For 6 crystals of space group Cmcm that contain carbon, we calculate the bulk modulus, shear modulus and volume per atom with PBEsol, running the calculations in the unnamed plane-wave code, and collect the results in the table below.

```
crystal  bulk modulus (GPa)  shear modulus (GPa)  volume per atom (Å³)
Ta2WC3                359.6                233.0                 10.70
NbV2C                 261.7                153.1                 11.59
TiV2C                 230.2                123.4                 11.20
ZrV2C                 206.6                114.0                 12.50
YMn2GeC               157.0                 81.2                 13.73
Hf3AlC                149.2                103.7                 16.97
```

Hf3AlC has the largest volume per atom in the table, 16.97 Å³, while Ta2WC3 has the smallest, 10.70 Å³. Sort the crystals by bulk modulus, and their volumes per atom mostly run the other way. Compare NbV2C with TiV2C. The bulk modulus is higher for NbV2C, 261.7 GPa against 230.2 GPa, and still the volume per atom of NbV2C is larger: 11.59 Å³ against 11.20 Å³. The mean volume per atom reaches 11.76 Å³ in the 3 crystals that contain vanadium and 13.80 Å³ in the remaining crystals.